Ionisation energy, band gap and electron affinity of films that contain chlorine

The table below lists the ionisation energy, band gap and electron affinity of 6 films that contain chlorine, as calculated with r2SCAN in VASP 6.6.1. All calculations start from geometries that had been relaxed with LDA.

| crystal | crystal structure | film | ionisation energy (eV) | band gap (eV) | electron affinity (eV) |
|---|---|---|---|---|---|
| TiClF(11-20) | P6_3/mmc | 8.1 Å | 4.28 | 0.5 | 3.8 |
| CsAg2Cl3(110) | – | 8 Å, Ag at the surface | 7.20 | 1.2 | 6.0 |
| CsRb2Cl3(110) | – | 8 Å, Rb at the surface | 5.90 | 5.1 | 0.8 |
| CsCl(110) | CsCl type | 8.4 Å | 5.69 | 5.2 | 0.5 |
| Ba2PCl(11-20) | R-3m | 11.4 Å | 3.01 | 1.0 | 2.0 |
| CsTl2Cl3(110) | – | 8 Å, Tl at the surface | 6.33 | 2.8 | 3.5 |

As a rule, those crystals whose electron affinity is larger have a band gap that is smaller. An exception is CsAg2Cl3(110) compared with TiClF(11-20). Its electron affinity is larger: 6.0 eV versus 3.8 eV. Its band gap is larger: 1.2 eV versus 0.5 eV.